Calculated density and band gap for crystals that contain tellurium

This table records the calculated density and band gap for 17 crystals that contain tellurium. All calculations were done with PBE in VASP 6.6.1.

\begin{tabular}{lrrr}
\hline
crystal & structure & density (g/cm³) & band gap (eV) \\
\hline
K6CdTe4 & P6\_3mc & 3.1 & 1.66 \\
Sc2Sb2Te5Se & Pm & 5.5 & 0.83 \\
Zn3CdTeSe2S & Pmm2 & 5.1 & 0.76 \\
Mg3HgTe4 & R3m & 4.6 & 0.67 \\
Zn3Cd4Te7 & Imm2 & 5.5 & 0.66 \\
Zn2CdSnTe2Se2 & Cmm2 & 5.2 & 0.39 \\
GeSn4Te4Se & R3m & 6.0 & 0.36 \\
K6SbPTe8 & Amm2 & 3.7 & 0.32 \\
CdHg3Te3Se & Cm & 6.9 & 0.00 \\
GeSnSb2Te3Se2 & Cm & 5.7 & 0.00 \\
Hg2TeS & R-3m & 9.2 & 0.00 \\
CdHg4Te4S & Imm2 & 7.0 & 0.00 \\
GaInTe3 & P6\_3/mmc & 5.7 & 0.00 \\
Ag2TeSe & R-3m & 7.6 & 0.00 \\
NaSc2AgTe3Se & P4/mmm & 5.5 & 0.00 \\
Eu2TeO & R-3m & 7.7 & 0.00 \\
Ru2TeC & Pmn2\_1 & 9.1 & 0.00 \\
\hline
\end{tabular}

A larger band gap tended to go with a lower density in this set. Comparing Sc2Sb2Te5Se with K6SbPTe8 went against the tendency: the band gap of Sc2Sb2Te5Se was larger (0.83 eV against 0.32 eV), yet its density was higher (5.5 g/cm³ against 3.7 g/cm³). The tendency was also broken by GeSn4Te4Se and NaSc2AgTe3Se. At 0.36 eV, the band gap of GeSn4Te4Se was larger than the 0.00 eV of NaSc2AgTe3Se, but the density of GeSn4Te4Se, at 6.0 g/cm³, was higher than the 5.5 g/cm³ found for NaSc2AgTe3Se. In this set, the density was highest for Hg2TeS, with 9.2 g/cm³, and lowest for K6CdTe4, with 3.1 g/cm³. These calculations did not show whether all of these crystals can be made, and some of them exist only on paper.